A table of films that contain oxygen with their surface energy and minimum direct gap

In this exercise we look at 9 films that contain oxygen. For each one, the surface energy and minimum direct gap were calculated with PBE, using GPAW.

```
crystal,crystal structure,film,surface energy (J/m²),minimum direct gap (eV)
ZrHfO4(100),Pmmn,7.2 Å,0.919,3.64
ScAlO3(001),C2/m,6.4 Å,0.840,3.96
InCuO2(11-20),R-3m,6.7 Å,0.797,0.31
NaSbO3(10-11),R-3,13.5 Å,0.903,1.85
CaSnO3(001),Pnma,11.2 Å,1.135,1.46
YClO(100),P4/nmm,3.9 Å,0.288,5.05
GeO2(001),C2/m,6.4 Å,0.292,1.79
SrBiBrO2(100),Cmcm,11.7 Å,0.769,1.55
Ba2PbO4(001),I4/mmm,13.4 Å,0.536,1.50
```

The minimum direct gap ranges from 0.31 eV for InCuO2(11-20) up to 5.05 eV for YClO(100). Plotting surface energy against minimum direct gap for this table would show a scatter without a clear trend.